The values in the table were obtained from PBEsol calculations in the unnamed plane-wave code and cover the surface energy, mean nearest-neighbour distance and ionisation energy of 10 films that contain gallium.

| crystal | crystal structure | film | surface energy (J/m²) | mean nearest-neighbour distance (Å) | ionisation energy (eV) |
|---|---|---|---|---|---|
| GaBi(110) | zinc blende | 9.0 Å | 0.41 | 2.73 | 4.054 |
| GaInBiAs(11-20) | R3m | 13.2 Å | 0.45 | 2.56 | 4.387 |
| AlGaBi2(11-20) | P3m1 | 6.7 Å | 0.39 | 2.73 | 4.506 |
| Li3AlGa2Se3S3(010) | Cm | 5.5 Å | 0.51 | 2.35 | 5.030 |
| AlGa3PN3(010) | Cm | 8.3 Å | 0.89 | 1.94 | 5.114 |
| GaAl3As4(11-20) | P-3m1 | 5.6 Å | 0.70 | 2.45 | 5.118 |
| GaP(110) | zinc blende | 13.5 Å | 0.89 | 2.34 | 5.305 |
| MgGa2SiN4(100) | I-42m | 9.1 Å | 3.29 | 1.82 | 5.949 |
| GaCl2(001) | Pnna | 9.5 Å | 0.04 | 2.30 | 6.953 |
| NbGaO4(010) | Cmmm | 13.4 Å | 0.29 | 1.94 | 7.226 |

The ionisation energy ranged from 4.054 eV for GaBi(110) to 7.226 eV for NbGaO4(010), so these two crystals had the lowest and the highest ionisation energy in the set. The ionisation energy and the mean nearest-neighbour distance mostly ran in opposite directions: crystals with a higher ionisation energy generally showed a smaller mean nearest-neighbour distance. Comparing GaP(110) with AlGa3PN3(010) went against the tendency: the ionisation energy of GaP(110) was higher (5.305 eV against 5.114 eV), yet its mean nearest-neighbour distance was larger (2.34 Å against 1.94 Å). Splitting the table gave a mean ionisation energy of 4.316 eV for the 3 crystals that contain bismuth and of 5.814 eV for the rest.